Below are the shear modulus, density and linear thermal expansion coefficient at 300 K of 19 crystals that contain yttrium. The calculations used PBEsol as implemented in VASP.

| crystal | shear modulus (GPa) | density (g/cm³) | linear thermal expansion at 300 K (×10⁻⁶/K) |
|---|---|---|---|
| Y2ScInN4 (P4mm) | 89 | 6.19 | 9.7 |
| YNiBi (half-Heusler) | 55 | 9.08 | 11.4 |
| LuYNi2Sb2 (P-4m2) | 65 | 8.59 | 10.4 |
| Y2TlAg (Heusler) | 29 | 8.25 | 13.1 |
| Y3CuAu2 (P-3m1) | 35 | 9.23 | 12.3 |
| YPb3S4 (Pm-3m) | 22 | 7.08 | 19.5 |
| YScB4 (Pmmm) | 174 | 4.51 | 5.9 |
| YOs2Si2 (I4/mmm) | 89 | 10.62 | 6.1 |
| La3YSe4 (Pm-3m) | 34 | 6.48 | 11.6 |
| YAsO4 (I4_1/amd) | 57 | 4.82 | 3.9 |
| YAlAg2 (Heusler) | 21 | 7.21 | 16.4 |
| YTaS4 (P2/c) | 30 | 5.23 | 7.8 |
| YScPt2Sb2 (P-4m2) | 56 | 9.61 | 9.1 |
| YGa (Cmcm) | 46 | 5.69 | 10.7 |
| YZr3B8 (P6/mmm) | 225 | 5.93 | 5.0 |
| LuYP2O8 (I-4m2) | 68 | 5.39 | 4.6 |
| YP (rock salt) | 62 | 4.53 | 9.0 |
| Y2O3 (P-3m1) | 51 | 5.66 | 10.9 |
| Y2ScAlN4 (R-3m) | 115 | 5.29 | 9.5 |

Compared pair by pair, the crystal whose shear modulus is higher usually has the smaller linear thermal expansion coefficient at 300 K. Y2ScAlN4 and YAsO4 go against this tendency. Y2ScAlN4 has the higher shear modulus (115 GPa against 57 GPa), yet its linear thermal expansion coefficient at 300 K is larger: 9.5 ×10⁻⁶/K against 3.9 ×10⁻⁶/K. The 4 crystals that contain scandium have a mean shear modulus of 108 GPa, the others a mean of 59 GPa. YZr3B8 has the highest shear modulus in the table, 225 GPa, and YAlAg2 has the lowest shear modulus, 21 GPa.